We calculated the elastic constant C12 and volume per atom of 15 crystals that contain chromium using PET-OMat-S as implemented in UPET, and the results are collected in the following table. The mean atomic mass given in the table follows from the composition alone and does not depend on the calculations.

```
crystal             C12 (GPa)  volume per atom (Å³)  mean atomic mass (u)
Cr4AlN3 (P6_3/mmc)     133.45                10.044                    35
VCrSiC (R3m)           100.07                11.138                    36
Cr4AlGeC2 (P-6m2)       89.37                11.173                    41
CrFe3Si4 (R3)          110.39                11.340                    41
Cr3Si (Fm-3m)          120.96                11.783                    46
CrFeNi2P2 (P-62m)      110.15                11.238                    48
CrAg6SiO8 (R3)          35.54                15.327                    53
CrAgS2 (R3m)            40.90                18.505                    56
Cr4Sn2CN (P-3m1)        90.83                12.967                    59
TiCrSe2 (P-3m1)         41.98                17.944                    64
Cr2W3N5 (P-6m2)        119.31                 9.681                    73
CrIn2FeCu4 (R-3m)       86.52                14.649                    74
TaCr2WN2 (P4mm)        334.46                11.004                    83
Ti2CrPt (Heusler)      126.63                14.747                    86
VCrBi2 (P-3m1)          60.17                23.058                   130
```

The elastic constant C12 ranges from 35.54 GPa for CrAg6SiO8 to 334.46 GPa for TaCr2WN2. A lower elastic constant C12 is mostly found in crystals whose volume per atom is larger. This trend does not hold for every pair, however. Of Ti2CrPt and Cr4AlGeC2, Ti2CrPt has the larger volume per atom (14.747 Å³ against 11.173 Å³), yet its elastic constant C12 (126.63 GPa) is higher than that of Cr4AlGeC2 (89.37 GPa). An additional exception appears for Cr3Si and VCrSiC, where the larger volume per atom belongs to Cr3Si (11.783 Å³, as opposed to 11.138 Å³) even though the elastic constant C12 of Cr3Si is higher (120.96 GPa compared with 100.07 GPa). For the 4 crystals that contain nitrogen, the mean elastic constant C12 amounts to 169.51 GPa, whereas the other crystals have a mean of 83.88 GPa. The volume per atom of VCrSiC (11.138 Å³) is close to that of TaCr2WN2 (11.004 Å³), yet the two differ markedly in elastic constant C12, with 100.07 GPa against 334.46 GPa.